## Crystals of space group P3m1 that contain carbon: mean nearest-neighbour distance and density

The following table contains calculated values of the mean nearest-neighbour distance and density for 13 crystals of space group P3m1 that contain carbon. The calculations were carried out in the unnamed code with r2SCAN. The mean atomic mass is determined by the formula alone and does not come from the calculations.

```
crystal	mean nearest-neighbour distance (Å)	density (g/cm³)	mean atomic mass (u)
WC	1.998	12.85	97.9
NbW2CN2	2.177	13.17	83.4
HfTiTa2Nb2C6	2.227	10.44	70.5
Si6Ge7Pb2C	2.357	5.20	69.0
Ti3Ta3Si2C4	2.238	8.79	65.9
NbMo2CN2	2.178	8.59	54.1
TaV2MoCN3	2.110	9.33	54.1
NbCr2CN2	2.062	7.21	39.5
ZrV2CN2	2.113	6.50	38.9
Si5Ge2SnC4	1.980	4.35	37.7
Si4SnC3	1.955	4.14	33.4
ZrSi7C8	1.907	3.62	24.0
TiSi3C4	1.906	3.40	22.5
```

For most entries, a higher mean atomic mass is accompanied by a larger mean nearest-neighbour distance. An exception is found in WC and NbMo2CN2: WC has the higher mean atomic mass of the two (97.9 u against 54.1 u), yet its mean nearest-neighbour distance is smaller than that of NbMo2CN2 (1.998 Å against 2.178 Å). Si6Ge7Pb2C is found to have the largest mean nearest-neighbour distance in the table (2.357 Å), while TiSi3C4 has the smallest (1.906 Å). Along NbCr2CN2 2.062 Å, NbMo2CN2 2.178 Å, NbW2CN2 2.177 Å, where only one element moves down its group, the mean nearest-neighbour distance does not follow a single direction.